# Crystals that contain platinum: elastic constant C44, Poisson's ratio and volume per atom

The 13 crystals that contain platinum in the table below are compared by their elastic constant C44, Poisson's ratio and volume per atom, which were computed with UPET at the PET-OMat-S level.

```
crystal         structure  C44 (GPa)  Poisson's ratio  volume per atom (Å³)
CuAu2Pt3Sn6         P-3m1      29.68           0.3885                  21.5
CuPtSn2             P-3m1      37.99           0.3912                  20.1
ZrPtGe       half-Heusler      69.12           0.3222                  19.9
NiPt3          Cu3Au type      93.00           0.3498                  14.5
MnFe2PdPt2         P4/mmm      89.65           0.3125                  14.3
MnFe3Pt4           I4/mmm      99.85           0.3166                  14.2
Pt3N               P6_322      40.34           0.4506                  14.0
Al3PtRu2           P4/mmm      99.17           0.2911                  13.8
AlNiPt               P3m1      61.16           0.3451                  13.7
FeNiPtMo             P4mm     134.68           0.3023                  13.5
Ni2PtIrSi2           P3m1      48.35           0.3552                  13.4
Fe6CoPt              R-3m      70.92           0.2948                  12.3
Co6NiPt             P-6m2      79.91           0.2489                  11.5
```

In most cases, the crystals with a higher elastic constant C44 are the ones whose Poisson's ratio is lower, so the two properties tend to change in opposite directions. MnFe3Pt4 does not follow this trend, however: its elastic constant C44 is higher than that of Co6NiPt (99.85 GPa against 79.91 GPa), yet its Poisson's ratio, 0.3166, is higher than the 0.2489 of Co6NiPt. Of all the crystals in the table, Pt3N has the highest Poisson's ratio at 0.4506, while Co6NiPt has the lowest Poisson's ratio at 0.2489.